Each of the 8 crystals that contain aluminium below is given with its Young's modulus, longitudinal speed of sound and Debye temperature. These were calculated with r2SCAN+rVV10 in the unnamed code.

```
crystal	structure	Young's modulus (GPa)	longitudinal speed of sound (km/s)	elastic Debye temperature (K)
Al2CdS4	spinel	95	6.20	392.0
AlInO3	cubic perovskite	273	7.39	629.8
ScAlIn2O6	P-6m2	202	7.22	541.3
AlInBiP	R3m	71	4.07	241.3
YAlO3	cubic perovskite	384	8.91	821.7
AlInCu2O4	P-3m1	141	6.24	438.3
Al2S3	R-3c	153	8.06	585.6
Ba2NbAlO6	Fm-3m	272	7.09	582.7
```

YAlO3 has the highest Debye temperature in the table, 821.7 K. AlInBiP has the lowest Debye temperature, 241.3 K. In general, the higher the Debye temperature, the higher the longitudinal speed of sound. One exception is AlInO3 against Al2S3. AlInO3 has the higher Debye temperature (629.8 K against 585.6 K), but its longitudinal speed of sound is lower: 7.39 km/s against 8.06 km/s.